## Surface energy and mean nearest-neighbour distance of films that contain tungsten

The following table gathers the surface energy and mean nearest-neighbour distance of 8 films that contain tungsten. All values come from calculations with PET-OMat-S, carried out in UPET.

```
crystal        crystal structure    film  surface energy (J/m²)  mean nearest-neighbour distance (Å)
AlWAs(110)                  I4mm   7.0 Å                    1.5                                2.635
W2MoSi6(001)                C222  13.2 Å                    1.6                                2.511
W3Si4Ge2(100)               Fmm2   4.6 Å                    1.8                                2.551
WSi2(110)                 I4/mmm  11.3 Å                    2.0                                2.552
WMoSi4(110)                 Cmme   5.9 Å                    2.4                                2.445
TaW(110)               CsCl type   9.2 Å                    2.8                                2.742
W6Mo(110)                   C2/m   4.3 Å                    3.2                                2.515
WMo(100)                    Cmmm  10.9 Å                    3.6                                2.674
```

- The surface energy ranges from 1.5 J/m² for AlWAs(110) up to 3.6 J/m² for WMo(100).
- For these crystals, knowing the surface energy tells us little about the mean nearest-neighbour distance, since the two are not clearly related here.
- The 4 crystals that contain silicon have a mean surface energy of 1.9 J/m², while the remaining ones average 2.8 J/m².